The following 14 crystals with the rock-salt structure were calculated with PW91 in SIESTA 5.4.2. The table gives their density, lattice parameter a, elastic constant C44 and longitudinal speed of sound.

| crystal | density (g/cm³) | a (Å) | C44 (GPa) | longitudinal speed of sound (km/s) |
|---|---|---|---|---|
| SnSe | 5.765 | 6.11 | 17.8 | 3.908 |
| RbF | 3.718 | 5.71 | 14.2 | 3.816 |
| MgTe | 4.653 | 6.01 | 28.6 | 4.300 |
| PbSe | 7.795 | 6.25 | 16.4 | 3.260 |
| YS | 4.744 | 5.53 | 23.8 | 5.718 |
| HfC | 12.566 | 4.65 | 171.7 | 6.236 |
| CsF | 4.545 | 6.06 | 9.5 | 2.978 |
| NbC | 7.687 | 4.49 | 176.4 | 8.685 |
| MgSe | 4.038 | 5.54 | 42.9 | 5.420 |
| MgO | 3.419 | 4.28 | 141.4 | 9.342 |
| LaP | 5.055 | 6.07 | 34.0 | 5.109 |
| LaN | 6.724 | 5.33 | 75.8 | 5.692 |
| SnO | 6.584 | 5.14 | 27.0 | 4.651 |
| TiN | 5.326 | 4.26 | 166.1 | 9.967 |

Crystals with a higher longitudinal speed of sound tend to have a higher elastic constant C44 as well, though not without exception. One exception is YS compared with LaP. Its longitudinal speed of sound of 5.718 km/s exceeds the 5.109 km/s of LaP, while its elastic constant C44 of 23.8 GPa is lower than the 34.0 GPa of LaP. Across the table, TiN is at the top end of the longitudinal speed of sound range with 9.967 km/s, and CsF is at the bottom end with 2.978 km/s.